## Sheets that contain tellurium: electron affinity and ionisation energy

We have now calculated the electron affinity and ionisation energy for 8 sheets that contain tellurium, using LDA in PySCF, and the results are collected in the table. Before these calculations, we relaxed all structures with PBE+D3(BJ).

| crystal | form | electron affinity (eV) | ionisation energy (eV) |
|---|---|---|---|
| Bi2Te2Se | 2 layers | 4.8 | 5.29 |
| Bi2Sb2Te3S3 | 2 layers | 5.1 | 5.49 |
| Bi4Te3S3 | 2 layers | 5.3 | 5.42 |
| WTeSe | single layer | 3.4 | 4.86 |
| Bi3SbTe6 | 2 layers | 4.7 | 5.16 |
| MoTeS | 2 layers | 4.2 | 5.08 |
| Sb4Te3Se3 | 2 layers | 4.4 | 4.73 |
| Bi2Te3 | turned 180°, Te over Te | 4.6 | 5.29 |

Of the crystals in the table, Bi2Sb2Te3S3 has the highest ionisation energy, at 5.49 eV, and Sb4Te3Se3 the lowest, at 4.73 eV. On the whole, the electron affinity follows the ionisation energy upward, although some crystals may not fit the trend. Bi2Sb2Te3S3 and Bi4Te3S3 go against this. The ionisation energy of Bi2Sb2Te3S3 is higher (5.49 eV versus 5.42 eV), but its electron affinity, 5.1 eV, is smaller than the 5.3 eV of Bi4Te3S3. If we take only the 5 crystals that contain bismuth, their mean ionisation energy is 5.33 eV, while the rest of the table averages 4.89 eV.